## Calculated maximum atomic spin moment and change in volume per atom for point defects in crystals that contain oxygen

Calculated maximum atomic spin moment and change in volume per atom of 12 point defects in crystals that contain oxygen (PBE, Quantum ESPRESSO).

```
crystal	crystal structure	defect	max. spin moment of an atom (μB)	change in volume (%)
Ba2FeMoO6	Fm-3m	W-doped, cell of 40 atoms	3.57	0.3
HfWO5	Pmma	Nb-doped, cell of 28 atoms	0.10	1.4
TiZnO3	R-3	Bi-doped, cell of 40 atoms	0.14	3.3
Ti2CdNiO6	R3	Bi-doped, cell of 40 atoms	1.45	2.0
SiO2	P4_12_12	12.5% Sb	0.20	5.8
Ba3ZrRu2O9	P6_3/mmc	Pb-doped, cell of 30 atoms	0.52	-0.2
NaAgN2O4	Cm	25% C	0.14	4.6
LiAlO2	R-3m	25% Cd, +1% biaxial strain in the (0001) plane	0.16	3.2
CaRh2O4	spinel	12.5% F	0.50	2.6
SiGeO4	I-4	Ga-doped, cell of 30 atoms	0.14	2.3
PbTiO3	P4mm	Cl-doped, cell of 30 atoms	0.17	7.4
HfGe2SnO8	I-4	Ga-doped, cell of 48 atoms	0.09	0.6
```

No clear link between change in volume per atom and maximum atomic spin moment appears in these data. The change in volume per atom ranges from -0.2 % for Pb-doped Ba3ZrRu2O9 to 7.4 % for Cl-doped PbTiO3.